Computed formation energy and minimum direct gap for crystals that contain scandium

Below are 9 crystals that contain scandium, each with its formation energy and minimum direct gap as calculated with PBE in VASP.

<table>
<tr><th>crystal</th><th>structure</th><th>formation energy (eV/atom)</th><th>minimum direct gap (eV)</th></tr>
<tr><td>YSc2AlO6</td><td>R3</td><td>-3.334</td><td>4.426</td></tr>
<tr><td>LiScO2</td><td>P-6m2</td><td>-2.920</td><td>3.061</td></tr>
<tr><td>NaScHf2O6</td><td>Amm2</td><td>-3.108</td><td>3.588</td></tr>
<tr><td>ScIn3N4</td><td>P-43m</td><td>-0.319</td><td>1.058</td></tr>
<tr><td>KScHf2O6</td><td>P4/mmm</td><td>-2.982</td><td>2.104</td></tr>
<tr><td>Sc2CoIrO6</td><td>C2/m</td><td>-2.013</td><td>0.513</td></tr>
<tr><td>ScAlIn2N4</td><td>Pm</td><td>-0.649</td><td>1.157</td></tr>
<tr><td>Y2Sc2AlN5</td><td>R3m</td><td>-1.573</td><td>1.038</td></tr>
<tr><td>ScIn3N4</td><td>Pm</td><td>-0.337</td><td>0.659</td></tr>
</table>

Where the formation energy is higher, the minimum direct gap is mostly smaller. The tendency does not hold between ScIn3N4 (P-43m) and Sc2CoIrO6: the formation energy is -0.319 eV/atom for ScIn3N4 (P-43m) and -2.013 eV/atom for Sc2CoIrO6, but the minimum direct gap is 1.058 eV for ScIn3N4 (P-43m) and 0.513 eV for Sc2CoIrO6, so ScIn3N4 (P-43m) has the larger minimum direct gap. Of all entries, ScIn3N4 (P-43m) reaches the highest formation energy (-0.319 eV/atom), while YSc2AlO6 shows the lowest (-3.334 eV/atom).